## Crystals of three elements compared by mean nearest-neighbour distance and density

This entry covers 13 crystals of three elements. Their mean nearest-neighbour distance and density were calculated with PET-OMat-S, using UPET. The column of mean atomic mass comes from the formula, not from the calculations.

| crystal | structure | mean nearest-neighbour distance (Å) | mean atomic mass (u) | density (g/cm³) |
|---|---|---|---|---|
| Zr4ZnPt | C2/m | 2.9088 | 104 | 8.5 |
| Si3GeSn4 | Pmm2 | 2.5953 | 79 | 4.6 |
| SrZrBi2 | R-3m | 3.1226 | 149 | 7.6 |
| ZrTaGe2 | R-3m | 2.6627 | 104 | 9.0 |
| Zn3Ni2Cu | P4/mmm | 2.5332 | 63 | 8.5 |
| Zr3Ge3N8 | R-3m | 2.0581 | 43 | 5.9 |
| VMn3O8 | C2/m | 1.9242 | 29 | 4.8 |
| Al2CuAg | Cm | 2.6651 | 56 | 6.1 |
| Ge3SnO8 | Pmmm | 1.9277 | 39 | 6.1 |
| Pb3TeSe2 | I4/mmm | 3.0981 | 151 | 7.9 |
| VCoSi | Pnma | 2.3320 | 46 | 6.3 |
| Al6CoPt3 | P3m1 | 2.5016 | 81 | 8.6 |
| Si8Ge3Sn | P1 | 2.3950 | 47 | 3.5 |

Crystals with a higher mean atomic mass mostly have a larger mean nearest-neighbour distance as well. The tendency has exceptions. Al6CoPt3 has a higher mean atomic mass than Al2CuAg, at 81 u against 56 u. Yet its mean nearest-neighbour distance is smaller, at 2.5016 Å against 2.6651 Å.